**Computed values of maximum zone-centre phonon frequency without LO shift, mean nearest-neighbour distance and formation energy for crystals of space group P-3m1**

For 9 crystals of space group P-3m1, the table gives the maximum zone-centre phonon frequency without LO shift, mean nearest-neighbour distance and formation energy as calculated with PBEsol in VASP.

| crystal | max. phonon at Γ, no LO shift (cm⁻¹) | mean nearest-neighbour distance (Å) | formation energy (eV/atom) |
|---|---|---|---|
| Lu2SO2 | 478.51 | 2.32 | -3.23 |
| Zr2HfS6 | 323.84 | 2.53 | -1.37 |
| Zr3C2 | 574.96 | 2.27 | -0.80 |
| CaZn2N2 | 450.52 | 2.16 | -0.50 |
| SrCd2Bi2 | 118.30 | 3.04 | -0.38 |
| AgPdSn2 | 192.12 | 2.74 | -0.29 |
| CaGe2Sn2 | 163.18 | 2.84 | -0.25 |
| Al2CuAu | 270.78 | 2.52 | -0.22 |
| Lu2MgC2 | 467.71 | 2.43 | -0.05 |

The maximum zone-centre phonon frequency without LO shift ranges from 118.30 cm⁻¹ for SrCd2Bi2 to 574.96 cm⁻¹ for Zr3C2. Crystals with a larger mean nearest-neighbour distance tend to have a lower maximum zone-centre phonon frequency without LO shift, though not without exception. Compare Lu2SO2 and CaZn2N2: the first has the larger mean nearest-neighbour distance, 2.32 Å against 2.16 Å, but its maximum zone-centre phonon frequency without LO shift is higher, 478.51 cm⁻¹ against 450.52 cm⁻¹.